Table of band gap and formation energy for crystals of space group Immm that contain oxygen

For 9 crystals of space group Immm that contain oxygen, the band gap and formation energy were calculated with r2SCAN using VASP 6.6.1, and the results are given in the following table.

| crystal | band gap (eV) | formation energy (eV/atom) |
|---|---|---|
| HfGe3O8 | 2.4 | -2.30 |
| Zr3SiO8 | 3.0 | -3.41 |
| Sr2PbO3 | 0.0 | -2.19 |
| Ti3SiO8 | 2.0 | -3.20 |
| Sr2CuS2O | 0.0 | -1.83 |
| IrW3O8 | 0.0 | -1.74 |
| Th2CeO6 | 2.1 | -4.09 |
| Hf3SiO8 | 3.3 | -3.54 |
| Sr2CuSO2 | 0.0 | -1.87 |

The table showed a tendency for the formation energy to be lower in crystals where the band gap was larger. Compared with Th2CeO6, Zr3SiO8 had a larger band gap, 3.0 eV against 2.1 eV, and yet a higher formation energy, -3.41 eV/atom against -4.09 eV/atom, contrary to the tendency.

Of the crystals in the table, IrW3O8 had the highest formation energy, at -1.74 eV/atom, and Th2CeO6 the lowest, at -4.09 eV/atom. The series Ti3SiO8 -3.20 eV/atom, Zr3SiO8 -3.41 eV/atom, Hf3SiO8 -3.54 eV/atom differed only in one element, taken from successive rows of the same group, and showed a drop in formation energy at each step. For the 3 crystals in the table that contain strontium, the formation energy averaged -1.96 eV/atom. The remaining crystals averaged -3.05 eV/atom.